Films that contain oxygen: electron affinity and minimum direct gap

Below are electron affinity and minimum direct gap of 10 films that contain oxygen, all computed with PBE in SIESTA. Structures were relaxed beforehand with r2SCAN.

| crystal | crystal structure | film | electron affinity (eV) | minimum direct gap (eV) |
|---|---|---|---|---|
| Ba2TaBiO6(010) | C2/m | 6.1 Å | 1.77 | 3.12 |
| ZrHfO4(001) | P-42_1m | 19.3 Å | 1.79 | 3.43 |
| BaZrO3(100) | I4/mcm | 9.0 Å | 1.95 | 3.68 |
| NaBrO3(001) | P2_13 | 6.7 Å | 2.00 | 4.47 |
| MgO(110) | zinc blende | 16.3 Å | 2.25 | 3.21 |
| AlGaO3(010) | Cc | 8.4 Å | 3.87 | 3.18 |
| HfTiO4(100) | Pmma | 5.8 Å | 4.02 | 2.55 |
| MoPbO4(001) | I4_1/a | 9.0 Å | 4.17 | 2.67 |
| LaTaSiGeO8(100) | I-4m2 | 3.5 Å | 4.66 | 1.81 |
| MgSb2O6(100) | P4_2/mnm | 7.1 Å | 6.20 | 1.87 |

The minimum direct gap is largest for NaBrO3(001), at 4.47 eV, and smallest for LaTaSiGeO8(100), at 1.81 eV. The minimum direct gap is mostly smaller where the electron affinity is larger. Compare NaBrO3(001) with Ba2TaBiO6(010). With 2.00 eV, NaBrO3(001) has the larger electron affinity (against 1.77 eV), yet its minimum direct gap of 4.47 eV is larger than the 3.12 eV of Ba2TaBiO6(010).